Calculations with GPAW at the WC level furnish the minimum optical phonon frequency, maximum zone-centre phonon frequency without LO shift and bulk modulus of the 10 crystals of three elements collected in the following table.

<table>
<tr><th>crystal</th><th>min. optical phonon at Γ (cm⁻¹)</th><th>max. phonon at Γ, no LO shift (cm⁻¹)</th><th>bulk modulus (GPa)</th></tr>
<tr><td>Al4As3P (Amm2)</td><td>71</td><td>400.3</td><td>76.1</td></tr>
<tr><td>InB3P4 (P-43m)</td><td>130</td><td>647.2</td><td>125.8</td></tr>
<tr><td>Ga5As4P (I-4)</td><td>87</td><td>355.0</td><td>74.0</td></tr>
<tr><td>TiSiO4 (F-43m)</td><td>17</td><td>1070.4</td><td>116.1</td></tr>
<tr><td>HfNiGe (half-Heusler)</td><td>198</td><td>248.8</td><td>158.4</td></tr>
<tr><td>ScPdP (half-Heusler)</td><td>229</td><td>264.1</td><td>130.1</td></tr>
<tr><td>TiInAu (half-Heusler)</td><td>168</td><td>201.6</td><td>120.3</td></tr>
<tr><td>Al3As2P (P3m1)</td><td>65</td><td>426.4</td><td>77.2</td></tr>
<tr><td>TaPtSi (half-Heusler)</td><td>171</td><td>246.3</td><td>198.4</td></tr>
<tr><td>ZrCoAs (half-Heusler)</td><td>223</td><td>257.2</td><td>166.8</td></tr>
</table>

The minimum optical phonon frequency and the bulk modulus broadly rise together: where the one is higher, the other is usually higher as well. Compare Ga5As4P with TiSiO4. With 87 cm⁻¹ against 17 cm⁻¹, Ga5As4P has a higher minimum optical phonon frequency, yet its bulk modulus of 74.0 GPa is lower than the 116.1 GPa of TiSiO4. The extremes of bulk modulus are found in TaPtSi (198.4 GPa) and Ga5As4P (74.0 GPa). Averaged over the 5 crystals that contain phosphorus, the bulk modulus is 96.6 GPa, compared with 152.0 GPa for the others.